Calculations with PBEsol in VASP 6.6.1 were carried out for 13 chromium-doped crystals. The table lists the resulting distance to the site's neighbours and change in volume per atom.

```
crystal   crystal structure                      defect  mean distance to neighbours (Å)  change in volume (%)
MnN2O6                 Pa-3  Cr-doped, cell of 36 atoms                            1.973                 −3.26
Cs2PtH6               Fm-3m  Cr-doped, cell of 36 atoms                            1.694                  0.04
Ta2VO6             P4_2/mnm  Cr-doped, cell of 36 atoms                            2.017                 −0.61
NiF2               P4_2/mnm  Cr-doped, cell of 24 atoms                            1.927                  1.25
CdFe2O4            I4_1/amd  Cr-doped, cell of 28 atoms                            1.967                 −0.26
Si2GeN4                  Cc  Cr-doped, cell of 28 atoms                            1.832                  0.16
Ti2ReB2              P4/mbm  Cr-doped, cell of 30 atoms                            2.559                 −0.74
WMoSi4             I4_1/amd  Cr-doped, cell of 24 atoms                            2.561                 −1.32
WMo2C3                P-6m2  Cr-doped, cell of 24 atoms                            2.134                 −1.47
NiCO3                  R-3c  Cr-doped, cell of 40 atoms                            1.997                  0.83
Si2SnN4                  Pm  Cr-doped, cell of 28 atoms                            1.814                  1.45
TiVO4                  Cmmm  Cr-doped, cell of 24 atoms                            1.943                 −0.22
Ba3Mn2O8               R-3m  Cr-doped, cell of 26 atoms                            1.698                  0.18
```

Crystals with a larger change in volume per atom generally had a smaller distance to the site's neighbours. Against the tendency, Cr-doped NiF2 shows a larger change in volume per atom than Cr-doped Cs2PtH6 (1.25 % vs. 0.04 %), while its distance to the site's neighbours is larger (1.927 Å vs. 1.694 Å).

Another departure from the tendency was recorded for Cr-doped Ti2ReB2 against Cr-doped MnN2O6. Although Cr-doped Ti2ReB2 had the larger change in volume per atom of the two (−0.74 % versus −3.26 %), its distance to the site's neighbours was larger than that of Cr-doped MnN2O6 (2.559 Å versus 1.973 Å). Of all entries, Cr-doped Si2SnN4 had the largest change in volume per atom (1.45 %) and Cr-doped MnN2O6 the smallest (−3.26 %).